Surface energy and mean nearest-neighbour distance in films with (110) faces

The table lists surface energy and mean nearest-neighbour distance for 14 films with (110) faces. All values were calculated with PET-OMat-S+D3(BJ) in UPET.

```
crystal       crystal structure    film  surface energy (J/m²)  mean nearest-neighbour distance (Å)
VCrO4(110)                 Cmcm   9.2 Å                    1.9                               1.7665
InCuSe2(110)              I-42d   6.2 Å                    0.5                               2.4219
CuCl(110)           zinc blende   5.6 Å                    0.2                               2.2557
Si2N2O(110)              Cmc2_1   9.4 Å                    2.1                               1.6570
CdTe(110)           zinc blende  11.7 Å                    0.4                               2.7985
ZnSnSb2(110)              I-42d   6.8 Å                    0.6                               2.6989
RbBr(110)             CsCl type  11.5 Å                    0.3                               3.5450
SiO2(110)                rutile   8.9 Å                    1.7                               1.7397
GaAs(110)           zinc blende  10.2 Å                    0.8                               2.4538
CdSe(110)           zinc blende   8.8 Å                    0.4                               2.6144
HfSiO4(110)            I4_1/amd   9.4 Å                    1.6                               1.7215
CsTlICl(110)               P4mm  10.3 Å                    0.1                               3.1903
TiSnS4(110)                Imma  10.0 Å                    0.5                               2.3806
LuPO4(110)             I4_1/amd   4.8 Å                    1.2                               1.6631
```

- The mean nearest-neighbour distance ranges from 1.6570 Å for Si2N2O(110) to 3.5450 Å for RbBr(110).
- The table shows a tendency: a larger mean nearest-neighbour distance goes mostly with a lower surface energy.
- The tendency does not always hold. For ZnSnSb2(110), the mean nearest-neighbour distance is larger than for CuCl(110) (2.6989 Å against 2.2557 Å), and still its surface energy is higher (0.6 J/m² against 0.2 J/m²).
- Si2N2O(110) and LuPO4(110) have nearly the same mean nearest-neighbour distance, 1.6570 Å and 1.6631 Å. Their surface energy differs clearly: 2.1 J/m² against 1.2 J/m².